The mean nearest-neighbour distance, density and density of states near the Fermi level of 6 crystals of space group P-4m2 that contain oxygen were calculated with the unnamed code at the r2SCAN level and are collected in the table.

| crystal | mean nearest-neighbour distance (Å) | density (g/cm³) | DOS within 0.2 eV of the Fermi level (states/eV per atom) |
|---|---|---|---|
| TiNbO4 | 1.9568 | 5.5 | 0.6 |
| Ga2O3 | 2.0133 | 5.6 | 0.1 |
| ZnCuO2 | 1.9569 | 5.8 | 0.4 |
| ZnSnO2 | 2.0711 | 6.0 | 0.1 |
| In2O3 | 2.1917 | 6.6 | 0.2 |
| TiTaO4 | 1.9714 | 7.9 | 0.3 |

The density of states near the Fermi level generally runs against the mean nearest-neighbour distance: where one is larger, the other is usually lower. Not every pair fits. In2O3 has a mean nearest-neighbour distance of 2.1917 Å and Ga2O3 one of 2.0133 Å, yet the density of states near the Fermi level of In2O3 (0.2 states/eV per atom) is higher than that of Ga2O3 (0.1 states/eV per atom). Of these crystals, In2O3 has the largest mean nearest-neighbour distance, at 2.1917 Å, whilst TiNbO4 has the smallest mean nearest-neighbour distance, at 1.9568 Å.